UPET calculations with PET-OMAD-S give the change in volume per atom and distance to the site's neighbours listed here for 11 silicon-doped crystals that contain phosphorus.

```
crystal	crystal structure	defect	change in volume (%)	mean distance to neighbours (Å)
In3AsP2	P-3m1	Si-doped, cell of 24 atoms	0.705	2.78
Ga7SbAs3P3	Imm2	Si-doped, cell of 28 atoms	-0.176	2.38
GaAlP2	P3m1	Si-doped, cell of 36 atoms	0.603	2.38
AlGa3P4	Cm	Si-doped, cell of 32 atoms	0.730	2.37
Ga2AsP	P3m1	Si-doped, cell of 32 atoms	0.673	2.37
Ga6AsP5	Cm	Si-doped, cell of 36 atoms	-0.433	2.37
AlGa5P6	C222	Si-doped, cell of 24 atoms	0.824	2.36
GaP	zinc blende	Si-doped, cell of 32 atoms	0.630	2.36
AlGa4P2N3	R3m	Si-doped, cell of 30 atoms	4.730	2.35
InTlP2	Cm	Si-doped, −2% biaxial strain in the (11-20) plane, cell of 36 atoms	-0.868	2.31
AlGa4AsP4	R3m	Si-doped, cell of 30 atoms	-0.552	2.29
```

Distance to the site's neighbours ranges from 2.29 Å for Si-doped AlGa4AsP4 to 2.78 Å for Si-doped In3AsP2. The change in volume per atom does not follow the distance to the site's neighbours in any clear way here. Si-doped GaP and Si-doped AlGa4P2N3 match in distance to the site's neighbours (2.36 Å against 2.35 Å) but not in change in volume per atom (0.630 % against 4.730 %).